For 17 crystals that contain niobium, the table gives the volume per atom and formation energy. These are calculated values, obtained with PBE in SIESTA 5.4.2. The mean atomic mass is not a result of the calculations. It follows directly from the formula of each crystal.

```json
[
  {"crystal": "RbScNb2O6", "structure": "I-42m", "volume per atom (Å³)": 12.6, "formation energy (eV/atom)": -2.632, "mean atomic mass (u)": 41.22},
  {"crystal": "Nb3V3CN5", "structure": "Cm", "volume per atom (Å³)": 9.9, "formation energy (eV/atom)": -1.129, "mean atomic mass (u)": 42.80},
  {"crystal": "K2TaNbO6", "structure": "R3m", "volume per atom (Å³)": 13.2, "formation energy (eV/atom)": -2.687, "mean atomic mass (u)": 44.80},
  {"crystal": "TaNbO4F2", "structure": "Pmma", "volume per atom (Å³)": 15.5, "formation energy (eV/atom)": -2.863, "mean atomic mass (u)": 46.98},
  {"crystal": "Hf2TiNbO8", "structure": "P-1", "volume per atom (Å³)": 12.1, "formation energy (eV/atom)": -3.157, "mean atomic mass (u)": 52.15},
  {"crystal": "NbVWSi6", "structure": "I4mm", "volume per atom (Å³)": 13.8, "formation energy (eV/atom)": -0.412, "mean atomic mass (u)": 55.13},
  {"crystal": "TiNbAl5W", "structure": "P4/mmm", "volume per atom (Å³)": 16.1, "formation energy (eV/atom)": -0.230, "mean atomic mass (u)": 57.44},
  {"crystal": "TaNbS5", "structure": "I4mm", "volume per atom (Å³)": 34.1, "formation energy (eV/atom)": -0.608, "mean atomic mass (u)": 62.02},
  {"crystal": "NbCo2", "structure": "cubic Laves", "volume per atom (Å³)": 12.7, "formation energy (eV/atom)": -0.145, "mean atomic mass (u)": 70.26},
  {"crystal": "TaNb2VAs2P2", "structure": "Pmm2", "volume per atom (Å³)": 16.4, "formation energy (eV/atom)": -0.744, "mean atomic mass (u)": 78.69},
  {"crystal": "Ta3Nb4P7", "structure": "C2/m", "volume per atom (Å³)": 16.2, "formation energy (eV/atom)": -0.620, "mean atomic mass (u)": 80.81},
  {"crystal": "Nb3Ga", "structure": "Pm-3n", "volume per atom (Å³)": 17.5, "formation energy (eV/atom)": -0.175, "mean atomic mass (u)": 87.11},
  {"crystal": "Nb6GaGe", "structure": "Pm-3", "volume per atom (Å³)": 17.4, "formation energy (eV/atom)": -0.223, "mean atomic mass (u)": 87.47},
  {"crystal": "Nb3Co2NiRu6", "structure": "Pmm2", "volume per atom (Å³)": 14.0, "formation energy (eV/atom)": -0.162, "mean atomic mass (u)": 88.47},
  {"crystal": "Ta2Nb2AsP3", "structure": "Pm", "volume per atom (Å³)": 16.4, "formation energy (eV/atom)": -0.883, "mean atomic mass (u)": 89.44},
  {"crystal": "Ta2Nb2AsP3", "structure": "Cm", "volume per atom (Å³)": 16.4, "formation energy (eV/atom)": -0.882, "mean atomic mass (u)": 89.44},
  {"crystal": "NbWMo2", "structure": "Heusler", "volume per atom (Å³)": 16.4, "formation energy (eV/atom)": -0.108, "mean atomic mass (u)": 117.16}
]
```

As a rule of thumb, a larger volume per atom goes with a higher mean atomic mass in this table, with some exceptions. TaNbS5 and Nb3Co2NiRu6 go against the tendency. Although the volume per atom of TaNbS5 is larger (34.1 Å³ versus 14.0 Å³), its mean atomic mass is lower than that of Nb3Co2NiRu6 (62.02 u versus 88.47 u). Although TiNbAl5W and Ta2Nb2AsP3 (Cm) are nearly equal in volume per atom, at 16.1 Å³ and 16.4 Å³, they differ clearly in mean atomic mass, at 57.44 u and 89.44 u.